The table lists the formation energy and net spin moment per atom of 8 crystals that contain gallium, calculated with PBEsol in SIESTA. The mean atomic mass is taken from the formulas. It is not an output of the calculations.

\begin{tabular}{lrrrr}
\hline
crystal & structure & formation energy (eV/atom) & net moment per atom (μB) & mean atomic mass (u) \\
\hline
GaFe2P & P2\_1 & -0.37 & 0.51 & 53.10 \\
GaFe3 & Fm-3m & -0.09 & 1.52 & 59.31 \\
GaCo2 & Cmmm & 0.04 & 0.00 & 62.53 \\
GaCoNiCu & F-43m & -0.05 & 0.24 & 62.72 \\
GaFe & CsCl type & -0.06 & 0.36 & 62.78 \\
LaMn4Ga8 & I4/mmm & -0.27 & 0.70 & 70.50 \\
MnGaInTe4 & I-4 & -0.19 & 0.71 & 107.13 \\
MnGaPt2 & Heusler & -0.47 & 1.02 & 128.71 \\
\hline
\end{tabular}

GaCo2 sits at the bottom of the net spin moment per atom range with 0.00 μB, and GaFe3 at the top with 1.52 μB. A larger net spin moment per atom mostly goes with a lower formation energy, though not in every case. The trend does not hold for GaFe3 and GaFe2P, among others: GaFe3 has the larger net spin moment per atom of the two (1.52 μB against 0.51 μB) but a higher formation energy (−0.09 eV/atom against −0.37 eV/atom).